The band gap, ionisation energy and electron affinity reported here for 6 films that contain gallium are calculated values. I obtained them with vdW-DF-cx, as implemented in VASP, and list them in the table. For the geometries, I used structures relaxed beforehand with a different method, PBE.

| crystal | crystal structure | film | band gap (eV) | ionisation energy (eV) | electron affinity (eV) |
|---|---|---|---|---|---|
| GaN(110) | zinc blende | 4.8 Å | 1.16 | 5.67 | 4.51 |
| BaGaCuP2(100) | I-4m2 | 7.9 Å | 0.25 | 3.76 | 3.51 |
| CsGaS2(001) | C2/c | 8.3 Å | 2.50 | 5.28 | 2.78 |
| AlGa2As3(010) | Imm2 | 18.3 Å | 0.91 | 5.16 | 4.25 |
| AlGa2Sb2As(11-20) | P3m1 | 6.5 Å | 0.20 | 4.95 | 4.75 |
| AlGaTlP3(010) | Imm2 | 6.0 Å | 0.37 | 5.24 | 4.87 |

Crystals with a larger band gap tend to have a higher ionisation energy as well, although the trend is not strict. The trend breaks down for BaGaCuP2(100) relative to AlGa2Sb2As(11-20). Its band gap is larger, at 0.25 eV against 0.20 eV, but its ionisation energy is lower, at 3.76 eV against 4.95 eV. The calculated ionisation energy is lowest for BaGaCuP2(100), with 3.76 eV, and highest for GaN(110), with 5.67 eV.